**Crystals of four elements: elastic constant C11, maximum zone-centre phonon frequency without LO shift, elastic constant C13 and elastic constant C44**

The table below lists the elastic constant C11, maximum zone-centre phonon frequency without LO shift, elastic constant C13 and elastic constant C44 of 11 crystals of four elements, all calculated with PET-OMat-S in UPET 0.3.1. These results do not show whether each crystal can be made. Some of them exist only on paper so far.

| crystal | C11 (GPa) | max. phonon at Γ, no LO shift (cm⁻¹) | C13 (GPa) | C44 (GPa) |
|---|---|---|---|---|
| CrW3CN3 (P3m1) | 604.5 | 676.1 | 190 | 122.42 |
| Ti3VWC5 (R3m) | 505.1 | 686.8 | 161 | 195.40 |
| Hf2Ti2NbN5 (I4mm) | 456.9 | 616.0 | 142 | 85.22 |
| MnCoNi3Pd3 (P4mm) | 215.8 | 249.0 | 124 | 101.87 |
| ZrCo6SiGe5 (P-6m2) | 291.1 | 387.4 | 92 | 72.64 |
| Ga2B2PN3 (P3m1) | 199.5 | 1079.5 | 73 | 19.79 |
| BaTiAl4Au4 (P4mm) | 107.3 | 387.3 | 67 | 1.06 |
| ZnHgSeS (P4/mmm) | 102.8 | 180.7 | 42 | 25.98 |
| Mg6TeSeS4 (P3m1) | 71.8 | 382.9 | 32 | 14.01 |
| Mg5HgTe4Se2 (P3m1) | 54.3 | 297.9 | 24 | 10.62 |
| Al2GaIn2Sb5 (R3m) | 75.5 | 306.9 | 22 | 20.35 |

No crystal here goes above the elastic constant C13 of CrW3CN3, which is 190 GPa, or below that of Al2GaIn2Sb5, which is 22 GPa. On the whole, crystals with a higher elastic constant C13 also have a higher elastic constant C11, though not every pair follows this. Not every crystal fits, though. MnCoNi3Pd3 has a higher elastic constant C13 than ZrCo6SiGe5 (124 GPa against 92 GPa), yet a lower elastic constant C11 (215.8 GPa against 291.1 GPa). The 3 crystals that contain selenium have a mean elastic constant C13 of 33 GPa. The others average 109 GPa.